The table lists gap between filled and empty levels and maximum atomic spin moment for 8 point defects in crystals that contain nitrogen, calculated with HSE06 in the unnamed plane-wave code. The crystal structures were relaxed with r2SCAN beforehand.

| crystal | crystal structure | defect | gap between filled and empty levels (eV) | max. spin moment of an atom (μB) |
|---|---|---|---|---|
| Al2Ga3InN6 | Cm | 16.7% Mn | 1.6 | 3.345 |
| Ga3InN4 | P6_3mc | Ga interstitial, cell of 49 atoms | 0.1 | 0.096 |
| MgCN2 | P6_3/mmc | Sb-doped, cell of 72 atoms | 1.4 | 0.314 |
| Ga4P3N | P-4m2 | P interstitial, cell of 33 atoms | 1.0 | 0.102 |
| Mg3BN3 | P4/mmm | Mg vacancy (4-fold site), cell of 55 atoms | 0.0 | 0.353 |
| ZnSiN2 | I-42d | Li-doped, cell of 32 atoms | 0.0 | 0.170 |
| Sc3AlIn2N6 | P31m | Sc vacancy, cell of 35 atoms | 0.7 | 0.586 |
| Ge3N4 | P6_3/m | Zn-doped, cell of 42 atoms | 0.0 | 0.631 |

In this table, gap between filled and empty levels and maximum atomic spin moment appear unrelated.